# Results for crystals of space group P-4m2 that contain oxygen: density and mean nearest-neighbour distance

For 12 crystals of space group P-4m2 that contain oxygen, I calculated the density and mean nearest-neighbour distance with PET-MAD-S 1.6 in UPET, and the results are in the table below. Unlike the other columns, the mean atomic mass is simply worked out from the formula.

```
crystal    density (g/cm³)  mean nearest-neighbour distance (Å)  mean atomic mass (u)
ZrTiO4                 5.3                               1.9799                 33.85
InCuH2O2               5.3                               1.4439                 35.40
ZrNbO4                 6.3                               2.0581                 41.35
Zr2HfTiO8              6.8                               2.0214                 44.73
HfSiO4                 7.2                               1.8470                 45.10
NbInO4                 6.7                               2.0154                 45.29
Zr3HfO8                7.1                               2.0672                 48.35
ZrHfNb2O8              7.5                               2.0538                 48.63
LaNbO4                 6.6                               2.1578                 49.30
LuNbO4                 8.3                               2.0664                 55.31
Zn2SeO                 5.7                               2.1359                 56.43
Hf3NbO8                9.6                               2.0562                 63.03
```

In terms of mean nearest-neighbour distance, the range runs from 1.4439 Å for InCuH2O2 up to 2.1578 Å for LaNbO4. Where the mean nearest-neighbour distance is larger, the mean atomic mass tends to be higher too.

Compare ZrNbO4 with NbInO4. The mean nearest-neighbour distance of ZrNbO4 is larger (2.0581 Å against 2.0154 Å), and still its mean atomic mass of 41.35 u is lower than that of NbInO4, which is 45.29 u. Likewise, Zr3HfO8 has a larger mean nearest-neighbour distance than Hf3NbO8, 2.0672 Å against 2.0562 Å, but a lower mean atomic mass, 48.35 u against 63.03 u. Take ZrNbO4 and LuNbO4. Their mean nearest-neighbour distance is almost equal (2.0581 Å against 2.0664 Å), while their mean atomic mass differs clearly (41.35 u against 55.31 u).

Whether all of these crystals can be made is not something these calculations tell us. Some are known only on paper.